Here we collect the densities of states near the Fermi level of 10 crystals of four elements. The values come from calculations with RPBE, run in Quantum ESPRESSO. All structures were first relaxed with PBEsol. The calculations here used those structures. The mean atomic mass comes from the chemical formula, not from the calculations.

```
crystal    structure  DOS within 0.2 eV of the Fermi level (states/eV per atom)  mean atomic mass (u)
Co2PtPbO4       P2/m                                                       0.24                  73.0
ZrNb2CN2      I4/mmm                                                       0.41                  52.8
Cr4GaSiC2      P-6m2                                                       0.86                  41.2
NiCuSe2S2       P2/m                                                       0.55                  57.4
ZrMo2CN2      I4/mmm                                                       0.55                  53.9
Cr4GaInC2      P-6m2                                                       0.93                  52.1
W2MoSi5Ge       I4mm                                                       0.10                  75.2
Zr2HfCN2      I4/mmm                                                       0.25                  66.8
Co2NiPbO4       P2/m                                                       0.32                  56.0
La2HfCoO6     P4/mmm                                                       0.19                  61.1
```

The density of states near the Fermi level and the mean atomic mass tend to move in opposite directions. A higher density of states near the Fermi level usually goes with a lower mean atomic mass. An exception is NiCuSe2S2. Its density of states near the Fermi level of 0.55 states/eV per atom is higher than the 0.41 states/eV per atom of ZrNb2CN2. Its mean atomic mass of 57.4 u is higher than the 52.8 u of ZrNb2CN2. We can split the table in two. The 5 crystals that contain carbon average 0.60 states/eV per atom in density of states near the Fermi level. The others average 0.28 states/eV per atom.